The table below lists the volume per atom, formation energy and density of 8 crystals of three elements, as calculated with SevenNet-0 in SevenNet. The mean atomic mass is included for reference. It is obtained from the formula and does not depend on the calculations.

| crystal | structure | volume per atom (Å³) | formation energy (eV/atom) | mean atomic mass (u) | density (g/cm³) |
|---|---|---|---|---|---|
| PtIrSi2 | P2_1/m | 15.0 | -0.71 | 111 | 12.2 |
| HfSnO4 | P2_1/m | 11.9 | -2.56 | 60 | 8.4 |
| LuYO3 | P-3m1 | 13.3 | -3.57 | 62 | 7.8 |
| Zr3Cu4Ge2 | P-62m | 16.1 | -0.48 | 75 | 7.7 |
| ZrTiN2 | Cm | 11.0 | -1.71 | 42 | 6.3 |
| CsNbO3 | cubic perovskite | 14.5 | -2.22 | 55 | 6.3 |
| ZrTi3O8 | P2/m | 11.3 | -3.10 | 30 | 4.4 |
| AlGa4P5 | Imm2 | 20.9 | -0.47 | 46 | 3.7 |

Where the mean atomic mass is higher, the density is usually higher too. The comparison of Zr3Cu4Ge2 with HfSnO4 runs against this tendency. Although the mean atomic mass of Zr3Cu4Ge2 is higher, at 75 u compared with 60 u, its density of 7.7 g/cm³ is lower than the 8.4 g/cm³ of HfSnO4. Although the atoms of Zr3Cu4Ge2 are heavier, it is the less dense of the two because they take up more room, with a volume per atom of 16.1 Å³ against 11.9 Å³ for HfSnO4.